**Crystals that contain lead, band gap, mean nearest-neighbour distance and formation energy**

The table below lists 12 crystals that contain lead with their band gap, mean nearest-neighbour distance and formation energy. All values were calculated with r2SCAN in VASP.

```
crystal                band gap (eV)  mean nearest-neighbour distance (Å)  formation energy (eV/atom)
NaPb (P4/mmm)                   0.00                               3.3353                       -0.23
HfPbO3 (I4/m)                   2.81                               2.0123                       -2.78
BaTa2Al2Pb3O12 (I4mm)           2.02                               2.0975                       -2.68
Ge2Pb (P3m1)                    0.00                               2.5974                        0.21
FePb2 (I4/mcm)                  0.00                               2.9061                        0.27
ZnCu2PbS4 (Pmn2_1)              0.00                               2.3351                       -0.47
Pb4CCl4 (I4/mmm)                0.00                               2.8264                       -0.37
Zn2Pb2SbAsP2 (P1)               0.00                               2.4851                       -0.06
PbS2 (I4/mcm)                   0.30                               2.4126                       -0.42
PbSb2O6 (P-31m)                 2.54                               2.0619                       -1.63
Al2Pb (antifluorite)            0.00                               2.9648                        0.53
SiPbO4 (F-43m)                  1.28                               1.6782                       -1.62
```

The formation energy and the band gap tend to move in opposite directions: where the formation energy is higher, the band gap is usually smaller. PbS2 and ZnCu2PbS4 go against this tendency. With a formation energy of -0.42 eV/atom, PbS2 is above ZnCu2PbS4 (-0.47 eV/atom), while the band gap of PbS2, 0.30 eV, is larger than that of ZnCu2PbS4, 0.00 eV.

PbSb2O6 has a formation energy of -1.63 eV/atom and SiPbO4 one of -1.62 eV/atom, nearly the same. The band gap, however, comes out as 2.54 eV for PbSb2O6 and 1.28 eV for SiPbO4. Averaged over the 4 crystals that contain oxygen, the formation energy is -2.18 eV/atom. For the remaining crystals the mean is -0.07 eV/atom. The highest formation energy in the table belongs to Al2Pb, with 0.53 eV/atom, and the lowest to HfPbO3, with -2.78 eV/atom.